Results for films with (110) faces: work function and surface energy

For 11 films with (110) faces, the table gives the work function and surface energy as calculated with r2SCAN in VASP 6.6.1.

| crystal | crystal structure | film | work function (eV) | surface energy (J/m²) |
|---|---|---|---|---|
| Al2RhIr(110) | P4/mmm | 6.3 Å | 4.927 | 2.134 |
| CuP2(110) | P2_1/c | 10.6 Å | 4.748 | 0.819 |
| Ta4WMo5(110) | P4/mmm | 6.8 Å | 4.694 | 3.080 |
| Al2Pt(110) | antifluorite | 10.4 Å | 4.582 | 1.494 |
| TiNb2Mo3(110) | P4/mmm | 9.0 Å | 4.522 | 2.490 |
| HfNiGe(110) | half-Heusler | 10.2 Å | 4.173 | 2.400 |
| TaC(110) | rock salt | 4.7 Å | 4.136 | 3.589 |
| ScInPdPt(110) | F-43m | 9.2 Å | 4.095 | 1.206 |
| Sc2PtIr(110) | P4/mmm | 6.8 Å | 3.986 | 1.608 |
| ThGa4Co(110) | Cmcm | 4.0 Å | 3.877 | 1.295 |
| Th(110) | fcc | 10.5 Å | 2.987 | 1.357 |

The table shows no clear relation between work function and surface energy.